For each of 20 crystals that contain boron, the table shows the effective electron mass, density and minimum direct gap. These figures were computed with r2SCAN, using the unnamed code.

| crystal | structure | electron mass (mₑ) | density (g/cm³) | minimum direct gap (eV) |
|---|---|---|---|---|
| K2ScBO4 | F-43m | 0.47 | 2.722 | 3.6 |
| NaBF4 | Cmcm | 0.63 | 2.618 | 9.4 |
| Al5BP6 | Cm | 0.34 | 2.430 | 1.9 |
| AlGaBN3 | P3m1 | 0.40 | 4.465 | 3.8 |
| MgSnB2O6 | R-3 | 0.68 | 4.515 | 4.8 |
| RbBF4 | Cmcm | 0.63 | 2.648 | 8.5 |
| InBN2 | R3m | 0.19 | 6.045 | 1.2 |
| SiBPN4 | R3 | 1.56 | 2.549 | 5.2 |
| B4PN3 | P-43m | 0.35 | 3.290 | 2.1 |
| K2InBO4 | F-43m | 0.41 | 3.503 | 2.7 |
| Al2GaB2As5 | Imm2 | 0.35 | 4.561 | 0.7 |
| InBN2 | Cm | 0.21 | 6.257 | 1.2 |
| In5BP6 | Cm | 0.10 | 4.675 | 0.9 |
| YAlBN3 | P3m1 | 0.26 | 4.149 | 2.3 |
| AlIn4BN6 | P3m1 | 0.09 | 6.110 | 0.4 |
| AlB3P4 | P-43m | 0.33 | 2.747 | 1.2 |
| AlIn2B3N6 | P31m | 0.31 | 5.313 | 2.4 |
| AlGaBAs3 | P3m1 | 0.12 | 4.645 | 0.5 |
| B2PN | Pmn2_1 | 0.61 | 3.193 | 1.0 |
| Ga7BN8 | Pm | 0.22 | 6.008 | 2.7 |

Crystals with a larger minimum direct gap tend to have a larger effective electron mass as well. Compare Ga7BN8 with B2PN. With 2.7 eV against 1.0 eV, Ga7BN8 has the larger minimum direct gap. Its effective electron mass, however, is smaller, at 0.22 mₑ against 0.61 mₑ.